## A table of formation energy, net spin moment per atom, volume per atom and density for crystals that contain cobalt

Here we look at 17 crystals that contain cobalt. Their formation energy, net spin moment per atom, volume per atom and density were calculated with r2SCAN, using the unnamed code, and are given in the table.

| crystal | formation energy (eV/atom) | net moment per atom (μB) | volume per atom (Å³) | density (g/cm³) |
|---|---|---|---|---|
| Co3TeO6 (R3) | −1.1488 | 0.9 | 10.672 | 6.2 |
| Fe2Co3Ni3 (Fmmm) | −0.0846 | 1.7 | 10.920 | 8.8 |
| MnFe2Co2Ni7 (P2/m) | −0.1308 | 1.5 | 10.978 | 8.8 |
| ZnFe2Co4Si (P4/mmm) | −0.2790 | 1.3 | 11.027 | 8.3 |
| Mn2FeCo2Ni7 (Pm) | −0.1437 | 1.5 | 11.160 | 8.6 |
| CoCu (Amm2) | 0.1460 | 0.9 | 11.229 | 9.1 |
| Fe6Co5Ni (Cmmm) | −0.1848 | 2.3 | 11.445 | 8.3 |
| CoF2 (P4_2/mnm) | −2.2548 | 0.0 | 11.544 | 4.6 |
| Al2CoNi (Heusler) | −0.6225 | 0.3 | 11.698 | 6.1 |
| MnCo3 (Cu3Au type) | −0.0018 | 2.3 | 11.739 | 8.2 |
| Fe5Co2Ni2Pt (P4mm) | −0.1404 | 2.1 | 11.959 | 9.9 |
| Fe4Co3Rh (P4/mmm) | −0.2145 | 2.4 | 11.993 | 8.7 |
| InFeCo2 (Heusler) | 0.0219 | 1.4 | 13.110 | 9.1 |
| MnCo2Sn (Heusler) | −0.1546 | 1.3 | 13.175 | 9.2 |
| V2Co4SiGe3 (Amm2) | −0.0243 | 0.6 | 13.517 | 7.2 |
| MgCd3Co2O6 (P31m) | −1.3693 | 0.5 | 13.925 | 5.7 |
| CoW7 (C2/m) | 0.1093 | 0.3 | 15.447 | 18.1 |

The highest density we found belongs to CoW7, at 18.1 g/cm³. The lowest belongs to CoF2, at 4.6 g/cm³. In general, the density and the formation energy go up together, although not in every case. One case that goes against this is MnCo2Sn compared with MnCo3. With a density of 9.2 g/cm³ against 8.2 g/cm³, MnCo2Sn has the higher density, but its formation energy of −0.1546 eV/atom is lower than the −0.0018 eV/atom of MnCo3. Fe4Co3Rh and V2Co4SiGe3 also break the pattern: Fe4Co3Rh has the higher density (8.7 g/cm³ against 7.2 g/cm³), yet its formation energy of −0.2145 eV/atom is lower than the −0.0243 eV/atom of V2Co4SiGe3.